The table lists formation energy and volume per atom for 9 crystals of space group P-6m2 that contain nitrogen, calculated at the r2SCAN level with VASP. Mean atomic masses are taken from the formulas rather than computed.

| crystal | mean atomic mass (u) | formation energy (eV/atom) | volume per atom (Å³) |
|---|---|---|---|
| Zr5Hf3N8 | 69 | −1.9565 | 11.86 |
| Zr3HfAlN3 | 65 | −1.6337 | 14.06 |
| ZrHf3Nb4N8 | 69 | −1.6201 | 11.12 |
| TaNb5N6 | 61 | −1.3774 | 10.85 |
| HfV5N6 | 43 | −1.2857 | 9.04 |
| Zr3W2N5 | 71 | −1.1470 | 11.38 |
| Ta3WN4 | 98 | −1.0629 | 10.66 |
| HfW5N6 | 98 | −0.2799 | 10.36 |
| ZnMoN2 | 47 | −0.1067 | 10.04 |

Where the volume per atom is larger, the formation energy is usually lower. Counter to this, the formation energy of Zr3W2N5 (−1.1470 eV/atom) is higher than that of TaNb5N6 (−1.3774 eV/atom), although Zr3W2N5 has the larger volume per atom (11.38 Å³ against 10.85 Å³).